Below are effective hole mass and band gap of 10 crystals that contain niobium. None of the values is measured. They were computed in VASP 6.6.1 with LDA. The structures were relaxed beforehand with PBEsol. Unlike the other columns, the mean atomic mass is taken from the formula.

| crystal | structure | hole mass (mₑ) | mean atomic mass (u) | band gap (eV) |
|---|---|---|---|---|
| Li2TaNbO6 | Amm2 | 3.175 | 38.37 | 3.34 |
| KLi3Nb4O12 | R3 | 2.603 | 31.18 | 3.01 |
| NaLiTaNbO6 | R3 | 2.268 | 39.98 | 3.09 |
| Li4TaNb3O12 | R3 | 2.181 | 33.97 | 3.42 |
| LiNbO3 | R-3c | 1.769 | 29.57 | 2.51 |
| TaNbAg2O6 | R-3 | 1.721 | 58.56 | 1.35 |
| Li2TaNbO6 | R-3 | 1.642 | 38.37 | 2.81 |
| K3LiNb4O12 | R3m | 1.554 | 34.39 | 2.21 |
| LuNbO4 | P-4m2 | 1.424 | 55.31 | 1.71 |
| LiNbCl6 | R-3 | 1.068 | 39.07 | 1.96 |

The trend is positive. A larger band gap usually comes with a larger effective hole mass. Li4TaNb3O12 goes against this trend. Its band gap is larger than that of KLi3Nb4O12, 3.42 eV against 3.01 eV. Yet its effective hole mass is smaller, 2.181 mₑ against 2.603 mₑ.